The following table gives volume per atom and density of states near the Fermi level for 10 crystals that contain germanium. Each value is a calculated one. The method is PW91, and the program is SIESTA.

```
crystal	volume per atom (Å³)	DOS within 0.2 eV of the Fermi level (states/eV per atom)
Pd2SiGe (Pmn2_1)	16.03	0.262
PdIrGe (P4/nmm)	16.22	0.741
PdMoGe (P4/nmm)	16.33	0.664
SiGe (NiAs type)	18.79	0.373
Zr2SiGe (Pmmm)	19.02	0.389
Ge2PbC (P-6m2)	22.29	0.130
Ca3GeN (Pm-3m)	22.36	0.753
Si2Ge5Sn (P3m1)	24.95	0.061
Si2GeSn (R3m)	25.22	0.047
Ca3GeP (Pm-3m)	31.11	0.915
```

We find no clear link between the volume per atom and the density of states near the Fermi level here.